# Computed band gap and volume per atom for a set of crystals of space group P4/mmm that contain oxygen

Unnamed-code calculations at the LDA level supplied the band gap and volume per atom of the 7 crystals of space group P4/mmm that contain oxygen collected here. Measured band gaps are usually larger than those calculated with LDA. These results say nothing about whether each crystal can be made. Some of them have so far existed only on paper.

| crystal | band gap (eV) | volume per atom (Å³) |
|---|---|---|
| SrCaZr2O6 | 3.31 | 13.6 |
| CaZr2PbO6 | 2.89 | 13.6 |
| Rb2TaNbO6 | 1.55 | 12.7 |
| Zr3TiO8 | 1.45 | 10.2 |
| Ca2TiRuO6 | 0.00 | 11.0 |
| Sr2TiRuO6 | 0.00 | 11.4 |
| Ba2TiRuO6 | 0.00 | 12.1 |

Down a group, the volume per atom grows at each step in this series: Ca2TiRuO6 11.0 Å³, Sr2TiRuO6 11.4 Å³, Ba2TiRuO6 12.1 Å³. Where the band gap is larger, the volume per atom is usually larger too. Zr3TiO8 and Sr2TiRuO6 do not fit the pattern. The band gap of Zr3TiO8, 1.45 eV, is larger than that of Sr2TiRuO6, 0.00 eV, but its volume per atom is smaller: 10.2 Å³ versus 11.4 Å³.